Table of volume per atom and maximum atomic spin moment for crystals that contain tantalum

For 8 crystals that contain tantalum, I calculated the volume per atom and maximum atomic spin moment with rev-vdW-DF2 in VASP 6.6.1. The results are in the table below.

```
crystal     structure  volume per atom (Å³)  max. spin moment of an atom (μB)
TaRuPb2O6        Pmm2                  13.0                              0.69
TaVW2S8          Imm2                  18.1                              0.73
TaFeTe2S2       P-6m2                  20.9                              1.55
TaNbCr2Se8         Pm                  21.5                              2.55
TaCrSe4        Pmn2_1                  21.8                              2.61
TaFeTe4         P-6m2                  25.1                              1.78
TaCrTe4         P-6m2                  26.2                              2.35
TaCrTe4        Pmn2_1                  26.6                              2.68
```

The largest maximum atomic spin moment belongs to TaCrTe4 (Pmn2_1) (2.68 μB), and the smallest maximum atomic spin moment to TaRuPb2O6 (0.69 μB). There is a general tendency for the maximum atomic spin moment to be larger where the volume per atom is larger. This does not hold for TaFeTe4 and TaNbCr2Se8. The volume per atom of TaFeTe4 is larger, at 25.1 Å³ against 21.5 Å³, but its maximum atomic spin moment is smaller, at 1.78 μB against 2.55 μB. Of the crystals in the table, 4 contain chromium. Their mean maximum atomic spin moment is 2.55 μB, while that of the others is 1.19 μB.